### Point defects in crystals that contain carbon, distance to the site's neighbours, change in volume per atom and gap between filled and empty levels

Here are calculated distance to the site's neighbours, change in volume per atom and gap between filled and empty levels for 12 point defects in crystals that contain carbon. The calculations were done with r2SCAN+rVV10 in the unnamed plane-wave code.

| crystal | crystal structure | defect | mean distance to neighbours (Å) | change in volume (%) | gap between filled and empty levels (eV) |
|---|---|---|---|---|---|
| Al6C3N2 | R-3m | Ga-doped, cell of 44 atoms | 1.9315 | 0.24 | 0.026 |
| HgCN2 | P2_1/c | As-doped, cell of 32 atoms | 1.7577 | 1.86 | 0.512 |
| Al4CO4 | Cmc2_1 | 12.5% Pb | 2.3104 | 5.65 | 0.998 |
| TiSiC2 | R3m | Zr-doped, −1% biaxial strain in the (0001) plane, cell of 64 atoms | 2.1257 | 0.48 | 1.452 |
| ZnCN2 | I-42d | Se-doped, cell of 32 atoms | 1.9177 | 5.11 | 1.252 |
| CaCO3 | R-3c | Cl-doped, cell of 40 atoms | 2.3982 | 4.11 | 2.246 |
| Sc4C3 | I-43d | In-doped, cell of 28 atoms | 2.2803 | 0.56 | 0.591 |
| C | R-3m | 6.25% S | 1.7066 | 8.19 | 0.000 |
| Al4C3 | R-3m | Sb-doped, cell of 63 atoms | 2.4392 | 3.94 | 0.000 |
| Al4SeC2S | I-4 | Sb-doped, cell of 64 atoms | 2.5771 | 0.97 | 0.202 |
| AgBC4N4 | P-43m | Al-doped, cell of 40 atoms | 1.9528 | 5.44 | 4.255 |
| SiC | P6_3mc | Pd-doped, cell of 48 atoms | 2.0659 | 1.24 | 0.093 |

In this set, change in volume per atom and distance to the site's neighbours do not seem to be related in any clear way.